Below are volume per atom, formation energy and density for 13 crystals that contain arsenic. They come from calculations with PBE, carried out in VASP 6.6.1. Unlike the other columns, the mean atomic mass is taken from the formula rather than calculated.

| crystal | volume per atom (Å³) | formation energy (eV/atom) | mean atomic mass (u) | density (g/cm³) |
|---|---|---|---|---|
| AgBiAsI (P3m1) | 29.75 | -0.14 | 129.67 | 7.237 |
| AlIn3Bi2As2 (Cm) | 32.76 | -0.11 | 117.41 | 5.951 |
| Ga5Sb2As3 (C2) | 26.13 | -0.26 | 81.69 | 5.192 |
| AlGa5Sb2As4 (P1) | 25.69 | -0.28 | 76.57 | 4.949 |
| Cu4SbAs (P4mm) | 15.63 | 0.03 | 75.14 | 7.984 |
| Nb2AsP (P-6m2) | 16.78 | -0.81 | 72.93 | 7.216 |
| AlGaIn2As3N (Pm) | 22.65 | -0.24 | 70.64 | 5.178 |
| AlGa5As5P (Pm) | 23.22 | -0.38 | 65.10 | 4.655 |
| Al2GaIn5As2P6 (Cm) | 24.94 | -0.30 | 64.59 | 4.301 |
| Al3Ga3In2As6N2 (C2) | 21.33 | -0.30 | 62.33 | 4.853 |
| Al2Ga3As3N2 (Imm2) | 17.97 | -0.32 | 51.59 | 4.767 |
| In4AsPO10 (P1) | 13.55 | -1.62 | 45.32 | 5.552 |
| CsAsH2O4 (P2_1) | 17.05 | -1.38 | 34.23 | 3.335 |

The density is highest for Cu4SbAs, with 7.984 g/cm³, and lowest for CsAsH2O4, with 3.335 g/cm³. In most pairs of crystals, the one with the higher mean atomic mass also has the higher density. AlGa5As5P and In4AsPO10 go against this tendency. AlGa5As5P has the higher mean atomic mass (65.10 u against 45.32 u), yet its density is lower (4.655 g/cm³ against 5.552 g/cm³). AlGa5As5P has the heavier atoms, yet it is less dense than In4AsPO10. The volume per atom settles this: 23.22 Å³ for AlGa5As5P against 13.55 Å³ for In4AsPO10. Because density is mass per atom over volume per atom, the larger volume is the whole reason. Comparing AlIn3Bi2As2 with Cu4SbAs gives one more exception. The density of AlIn3Bi2As2 is lower than that of Cu4SbAs (5.951 g/cm³ and 7.984 g/cm³), even though AlIn3Bi2As2 has the higher mean atomic mass (117.41 u and 75.14 u). Density is mean atomic mass divided by volume per atom. The atoms of AlIn3Bi2As2 are heavier than those of Cu4SbAs, but they also occupy 32.76 Å³ each compared with 15.63 Å³. The larger volume per atom is therefore what makes AlIn3Bi2As2 the less dense crystal.